**Calculated Young's modulus, Debye temperature, longitudinal speed of sound and elastic constant C12 of crystals of three elements**

The table below lists the Young's modulus, Debye temperature, longitudinal speed of sound and elastic constant C12 of 14 crystals of three elements, calculated with PBEsol in the unnamed plane-wave code.

\begin{tabular}{lrrrr}
\hline
crystal & Young's modulus (GPa) & elastic Debye temperature (K) & longitudinal speed of sound (km/s) & C12 (GPa) \\
\hline
ZrWC (P3m1) & 185 & 341 & 5.34 & 157.29 \\
Ti2AlPt (P3m1) & 165 & 364 & 5.27 & 117.53 \\
LaRu3B2 (P6/mmm) & 272 & 462 & 6.18 & 174.40 \\
KPdF3 (cubic perovskite) & 56 & 289 & 4.87 & 51.44 \\
Ti3SnC (Pm-3m) & 119 & 362 & 5.97 & 134.20 \\
GaNi7P2 (I4/mmm) & 219 & 478 & 6.33 & 149.76 \\
Ba3GaO5 (I4/mcm) & 87 & 302 & 4.40 & 49.10 \\
Ca3GeAs (Pm-3m) & 51 & 281 & 4.71 & 9.31 \\
Cd6Se5S (R3) & 42 & 185 & 3.64 & 45.46 \\
K2WCl6 (Fm-3m) & 21 & 173 & 2.82 & 12.84 \\
TiPt2Mo5 (P-4m2) & 262 & 378 & 5.64 & 165.93 \\
LuGaO3 (R-3) & 178 & 416 & 5.68 & 165.02 \\
TaCrC2 (P4/mmm) & 467 & 647 & 7.10 & 207.20 \\
Ti5AlSb2 (I4/mcm) & 176 & 431 & 6.00 & 95.77 \\
\hline
\end{tabular}

Among these crystals, Ca3GeAs has the lowest elastic constant C12 (9.31 GPa) and TaCrC2 the highest (207.20 GPa). As a rule, the higher the Young's modulus, the higher the elastic constant C12, though not without exceptions.

Not every pair follows this. For GaNi7P2 and LuGaO3 the Young's modulus is 219 GPa and 178 GPa, and the elastic constant C12 is 149.76 GPa and 165.02 GPa, so GaNi7P2 has the higher Young's modulus but the lower elastic constant C12. Averaged over the 3 crystals that contain carbon, the elastic constant C12 is 166.23 GPa. The remaining crystals average 94.23 GPa.